**Ionisation energy and minimum direct gap of films with (11-20) faces**

Values of ionisation energy and minimum direct gap were computed with LDA in GPAW 26.7.0 for 20 films with (11-20) faces. They are listed below.

| crystal | crystal structure | film | ionisation energy (eV) | minimum direct gap (eV) |
|---|---|---|---|---|
| InBAs2(11-20) | R3m | 7.5 Å | 5.0 | 0.617 |
| SrHfN2(11-20) | R-3m | 9.9 Å | 2.9 | 0.699 |
| GeSn(11-20) | R-3m | 6.4 Å, H-capped | 4.8 | 1.068 |
| GaAlAs2(11-20) | R3m | 10.0 Å | 5.3 | 1.070 |
| CaBe2As2(11-20) | P-3m1 | 5.7 Å | 4.4 | 1.096 |
| Si2Ge3Sn(11-20) | P3m1 | 8.0 Å, H-capped | 4.5 | 1.183 |
| SiGeSn2(11-20) | R3m | 6.3 Å, H-capped | 4.8 | 1.243 |
| CdHgTeSe(11-20) | P3m1 | 6.6 Å | 5.7 | 1.258 |
| BeGeAs2(11-20) | R3m | 3.8 Å | 5.5 | 1.293 |
| MgSnO3(11-20) | R-3 | 7.9 Å | 7.1 | 1.396 |
| LiBSe2(11-20) | P3m1 | 7.0 Å | 4.9 | 1.419 |
| Cd2TeS(11-20) | P3m1 | 8.6 Å | 5.7 | 1.478 |
| Zn2CdSe3(11-20) | P3m1 | 8.1 Å | 5.9 | 1.621 |
| Al2AsP(11-20) | P3m1 | 9.8 Å | 5.8 | 1.738 |
| MgSnSeS(11-20) | R3m | 5.9 Å | 5.1 | 1.854 |
| Cd3Te2Se(11-20) | P3m1 | 4.5 Å | 5.6 | 1.857 |
| NaLuS2(11-20) | R-3m | 7.6 Å | 5.3 | 2.393 |
| MgCdS2(11-20) | P3m1 | 8.1 Å | 6.5 | 2.440 |
| K2BrCl(11-20) | R-3m | 8.8 Å | 5.9 | 4.075 |
| Sr2CaF6(11-20) | P-3m1 | 5.9 Å | 6.6 | 5.488 |

Of all crystals in the table, Sr2CaF6(11-20) has the largest minimum direct gap, at 5.488 eV. InBAs2(11-20) has the smallest, at 0.617 eV. A larger minimum direct gap usually goes together with a higher ionisation energy in this table.

The trend is broken by NaLuS2(11-20) and MgSnO3(11-20). With 2.393 eV, NaLuS2(11-20) has a larger minimum direct gap than MgSnO3(11-20) with 1.396 eV, but the ionisation energy of NaLuS2(11-20) (5.3 eV) is lower than that of MgSnO3(11-20) (7.1 eV). MgSnO3(11-20) and LiBSe2(11-20) differ little in minimum direct gap (1.396 eV against 1.419 eV) but clearly in ionisation energy (7.1 eV against 4.9 eV).